We calculated the lattice parameter c and lattice parameter b of 9 crystals of space group Pnnm that contain carbon. The method was r2SCAN. The calculations ran in the unnamed code.

| crystal | c (Å) | b (Å) |
|---|---|---|
| Ti2CN | 2.977 | 5.1662 |
| Mo2C | 3.020 | 5.2441 |
| W2C | 3.021 | 5.2726 |
| CN | 2.363 | 5.2923 |
| Ta2C | 3.059 | 5.5108 |
| Hf2CN | 3.189 | 5.5144 |
| Nb2C | 3.078 | 5.5267 |
| Zr2CN | 3.232 | 5.5969 |
| Mg2C3 | 3.718 | 6.4020 |

The lattice parameter b and the lattice parameter c tend to rise together. There may be exceptions. The tendency does not hold for CN and Mo2C. The lattice parameter b of CN is 5.2923 Å, that of Mo2C is 5.2441 Å. The lattice parameter c of CN is 2.363 Å, that of Mo2C is 3.020 Å, so it is smaller for CN. The lattice parameter b has no steady trend in the series Ti2CN 5.1662 Å, Zr2CN 5.5969 Å, Hf2CN 5.5144 Å. Here one element is replaced by heavier members of its group.